# Computed formation energy, band gap and density across crystals that contain oxygen

Below are 9 crystals that contain oxygen with their formation energy, band gap and density, each calculated in the unnamed plane-wave code using r2SCAN+D3(BJ).

```
crystal    structure  formation energy (eV/atom)  band gap (eV)  density (g/cm³)
Ti6NO2         P-31m                     -1.8400            0.0            5.155
ScAgO2        P4/mmm                     -1.8225            0.0            5.530
PaBr3O          C2/m                     -2.4503            2.1            5.550
MgZnSn2O4     P4/nmm                     -1.6419            1.6            5.628
ZnSn3O4         I4mm                     -1.3421            1.5            6.029
Zn2SiSnO6         R3                     -2.0531            3.2            6.188
CdSn3O4         Pmm2                     -1.2903            0.0            6.583
BaBiIO2         Cmcm                     -2.1305            3.4            6.718
GaAuO2        P4/mmm                     -0.5000            0.0            9.514
```

Of all entries, PaBr3O shows the lowest formation energy, -2.4503 eV/atom, and GaAuO2 the highest formation energy, -0.5000 eV/atom. A higher formation energy mostly comes with a smaller band gap. Not every pair follows the rule. The formation energy of ZnSn3O4 is higher than that of Ti6NO2, -1.3421 eV/atom against -1.8400 eV/atom, yet its band gap, 1.5 eV, is larger than that of Ti6NO2, 0.0 eV.